Crystals that contain oxygen: band gap, bulk modulus and maximum zone-centre phonon frequency without LO shift

For 12 crystals that contain oxygen, the band gap, bulk modulus and maximum zone-centre phonon frequency without LO shift given below were obtained from PBEsol calculations carried out in the unnamed code.

```
crystal    structure  band gap (eV)  bulk modulus (GPa)  max. phonon at Γ, no LO shift (cm⁻¹)
NaLaSn2O6     P4/mmm           1.64                 160                                 759.8
Ba2NbFeO6     P4/mmm           0.00                 139                                 601.4
ScGaAs2O8        P-4           4.07                  17                                 935.3
Ba2TaBiO6       C2/m           2.37                 134                                 759.0
Sc2AgAuO4      P-6m2           1.58                 144                                 680.9
NaCoO2          R-3m           0.85                 152                                 575.9
Cd2GeSnO6         R3           0.87                 169                                 704.1
Sr3ZnO         Pm-3m           0.00                  38                                 224.8
KLaRu2O6        Amm2           0.00                 170                                 785.8
Al4SnO8         C2/m           3.52                 168                                 842.8
BiVO4           Cmmm           0.00                 163                                 682.1
TiWO5         Pmn2_1           0.91                 152                                 977.6
```

Bulk modulus and maximum zone-centre phonon frequency without LO shift do not appear to be related in any clear way here. The bulk modulus ranges from 17 GPa for ScGaAs2O8 to 170 GPa for KLaRu2O6.